Crystals of space group P-4m2 that contain oxygen and their band gap and volume per atom

We calculated the band gap and volume per atom of 8 crystals of space group P-4m2 that contain oxygen with r2SCAN. The runs were done in the unnamed plane-wave code. The table shows the results.

| crystal | band gap (eV) | volume per atom (Å³) |
|---|---|---|
| HfTi3O8 | 2.8 | 10.1 |
| ZrSiO4 | 3.0 | 10.3 |
| ScNbO4 | 2.3 | 10.6 |
| Zr2HfTiO8 | 2.7 | 10.9 |
| YNbO4 | 2.1 | 11.5 |
| MgZnO2 | 2.5 | 11.8 |
| LaNbO4 | 1.7 | 12.6 |
| Gd2O3 | 1.7 | 16.3 |

Consider ScNbO4 2.3 eV, YNbO4 2.1 eV, LaNbO4 1.7 eV. One element goes down a group from each crystal to the next. The band gap falls every time. The volume per atom and the band gap tend to move in opposite directions. A larger volume per atom mostly goes with a smaller band gap. ZrSiO4 is an exception. Its volume per atom is larger than that of HfTi3O8 (10.3 Å³ against 10.1 Å³). But its band gap is larger: 3.0 eV against 2.8 eV. Mean band gap of the 3 crystals that contain niobium: 2.0 eV. Mean band gap of the others: 2.5 eV.